### Calculated band gap on the k-point mesh and net spin moment per atom of crystals that contain nickel

For 10 crystals that contain nickel, the band gap on the k-point mesh and net spin moment per atom given below were obtained from r2SCAN calculations carried out in VASP. All values refer to crystal structures that had been relaxed with PBE+U in an earlier step. Gaps under 0.1 eV are given as zero.

| crystal | gap on the k-point mesh (eV) | net moment per atom (μB) |
|---|---|---|
| Mg2NiSi2O7 (P-42_1m) | 1.4 | 0.000 |
| K2NiP2O7 (P2_12_12) | 2.3 | 0.000 |
| Cr2NiCu3O6 (C2/m) | 0.0 | 0.583 |
| Co2NiP2O8 (P2_1/c) | 1.7 | 0.000 |
| Ca2Al3NiO8 (P2_1) | 1.6 | 0.214 |
| RbK2Ni2F7 (I4/mmm) | 3.2 | 0.000 |
| K6NiO4 (P6_3mc) | 0.7 | 0.182 |
| Ca4Ni6MoO16 (Fmm2) | 1.0 | 0.000 |
| Li5Cr2Ni5O12 (C2) | 0.0 | 0.542 |
| Ni2AgAuO4 (P6_3/mmc) | 0.0 | 0.252 |

Band gap on the k-point mesh and net spin moment per atom are negatively correlated in this set: crystals whose band gap on the k-point mesh is larger mostly have a smaller net spin moment per atom. One exception concerns Ca2Al3NiO8 and Ca4Ni6MoO16. The band gap on the k-point mesh is larger for Ca2Al3NiO8 (1.6 eV) than for Ca4Ni6MoO16 (1.0 eV), whereas the net spin moment per atom is larger for Ca2Al3NiO8 (0.214 μB) than for Ca4Ni6MoO16 (0.000 μB).